### Films with (010) faces: calculated ionisation energy, band gap and electron affinity

Here I report calculated ionisation energy, band gap and electron affinity for 10 films with (010) faces. All values come from RPBE calculations carried out in SIESTA. For the crystal structures, I relied on a prior relaxation performed with PBEsol.

| crystal | crystal structure | film | ionisation energy (eV) | band gap (eV) | electron affinity (eV) |
|---|---|---|---|---|---|
| NbVO5(010) | Cm | 7.4 Å | 6.6 | 1.93 | 4.71 |
| Si2GeC(010) | Cm | 6.8 Å | 4.8 | 0.33 | 4.48 |
| AlInO3(010) | Cc | 12.1 Å | 6.4 | 2.23 | 4.14 |
| Sc2AlN3(010) | C2/c | 9.3 Å | 3.7 | 0.83 | 2.86 |
| TiO2(010) | P2_1/c | 4.9 Å | 6.3 | 2.92 | 3.38 |
| MgZn3O4(010) | Cm | 8.1 Å | 5.4 | 2.03 | 3.38 |
| ScInN2(010) | Pna2_1 | 7.0 Å | 4.0 | 1.68 | 2.31 |
| ZnGeN2(010) | P2_1/c | 6.4 Å | 5.6 | 1.68 | 3.92 |
| AgPS3(010) | C2/m | 13.5 Å | 5.1 | 1.45 | 3.67 |
| YScN2(010) | C2/m | 8.3 Å | 2.3 | 0.31 | 1.98 |

In terms of electron affinity, NbVO5(010) (4.71 eV) and YScN2(010) (1.98 eV) mark the two ends of the set. I observe a tendency for the electron affinity to increase along with the ionisation energy, with some exceptions. An exception is found for TiO2(010) and Si2GeC(010): the ionisation energy of TiO2(010) is higher (6.3 eV against 4.8 eV), yet its electron affinity is smaller (3.38 eV against 4.48 eV). I find a mean electron affinity of 2.38 eV for the 3 crystals that contain scandium, and of 3.95 eV for all others.